**Calculated transverse speed of sound, shear modulus and maximum zone-centre phonon frequency without LO shift for a set of crystals that contain antimony**

The following table reports calculated values of the transverse speed of sound, shear modulus and maximum zone-centre phonon frequency without LO shift for 9 crystals that contain antimony, obtained at the MACE-MPA-0 level in MACE 0.3.16.

| crystal | structure | transverse speed of sound (km/s) | shear modulus (GPa) | max. phonon at Γ, no LO shift (cm⁻¹) |
|---|---|---|---|---|
| Cs2AgSbI6 | P4/mmm | 1.265 | 7 | 119.12 |
| In2Au2SnSb | P-4m2 | 0.961 | 9 | 125.76 |
| GaIn2Sb3 | P3m1 | 1.898 | 19 | 190.59 |
| In5SbAs4 | R3m | 1.873 | 19 | 208.27 |
| Ga5Sb4As | Imm2 | 2.215 | 26 | 222.41 |
| Al4InSbAs4 | Imm2 | 2.600 | 28 | 335.63 |
| InBSbAs | R3m | 1.928 | 21 | 466.13 |
| Li2BiSbO6 | P4/m | 3.138 | 58 | 754.07 |
| PbSb2O6 | R-3m | 2.853 | 61 | 778.13 |

In most of these crystals a higher transverse speed of sound is matched by a higher shear modulus, although this holds as a tendency rather than a rule. One departure from the trend concerns Cs2AgSbI6 and In2Au2SnSb. Although the transverse speed of sound of Cs2AgSbI6 is higher, at 1.265 km/s compared with 0.961 km/s, its shear modulus is lower, 7 GPa against 9 GPa.

The highest shear modulus in the set belongs to PbSb2O6 (61 GPa), and the lowest to Cs2AgSbI6 (7 GPa). Averaged over the 5 crystals that contain indium, the shear modulus is 19 GPa, while the other crystals average 38 GPa.